**A comparison of maximum gap near the Fermi level and distance to the site's neighbours among antimony-doped crystals**

The table below lists the maximum gap near the Fermi level and distance to the site's neighbours of 12 antimony-doped crystals, all calculated with r2SCAN in the unnamed code.

| crystal | crystal structure | defect | max. gap near the Fermi level (eV) | mean distance to neighbours (Å) |
|---|---|---|---|---|
| Cd3Hg2SeS4 | I-4m2 | Sb-doped, cell of 30 atoms | 0.7 | 2.6439 |
| PbTe | rock salt | Sb-doped, cell of 32 atoms | 0.9 | 3.1810 |
| Ba2ZrSnO6 | Fm-3m | Sb-doped, cell of 40 atoms | 2.5 | 2.1130 |
| CdPb4Te5 | I4/m | Sb-doped, cell of 40 atoms | 0.2 | 3.0953 |
| Hf2SiSnO8 | I-4m2 | Sb-doped, cell of 48 atoms | 2.9 | 1.9386 |
| Zr2Te3Se | – | Sb-doped, sheet, cell of 36 atoms | 0.2 | 3.0055 |
| Cu2AgPS4 | Pmn2_1 | Sb-doped, cell of 32 atoms | 0.7 | 2.5516 |
| InP | wurtzite | Sb-doped, cell of 36 atoms | 0.9 | 2.7557 |
| PbTiO3 | P4mm | Sb-doped, +2% biaxial strain in the (001) plane, cell of 40 atoms | 2.4 | 1.9941 |
| Ca3GeO | Imma | Sb-doped, cell of 30 atoms | 0.4 | 3.3910 |
| Bi2O3 | P31c | Sb-doped, cell of 40 atoms | 2.1 | 1.9947 |
| Na2Ge3P3 | C2/m | Sb-doped, cell of 48 atoms | 1.4 | 2.6414 |

The distance to the site's neighbours ranges from 1.9386 Å for Sb-doped Hf2SiSnO8 to 3.3910 Å for Sb-doped Ca3GeO. The maximum gap near the Fermi level and the distance to the site's neighbours broadly move in opposite directions. Where the maximum gap near the Fermi level is larger, the distance to the site's neighbours is usually smaller. A counterexample is provided by Sb-doped PbTe, whose maximum gap near the Fermi level of 0.9 eV is larger than the 0.7 eV of Sb-doped Cd3Hg2SeS4, while its distance to the site's neighbours of 3.1810 Å is larger than that of Sb-doped Cd3Hg2SeS4, which is 2.6439 Å. Likewise, Sb-doped InP does not follow the tendency when set beside Sb-doped Cu2AgPS4. Its maximum gap near the Fermi level of 0.9 eV is larger than the 0.7 eV of Sb-doped Cu2AgPS4, while its distance to the site's neighbours, at 2.7557 Å, is larger than the 2.5516 Å of Sb-doped Cu2AgPS4. Separating the table into the 3 crystals that contain tellurium and the rest gives mean values of the distance to the site's neighbours of 3.0939 Å and 2.4471 Å respectively.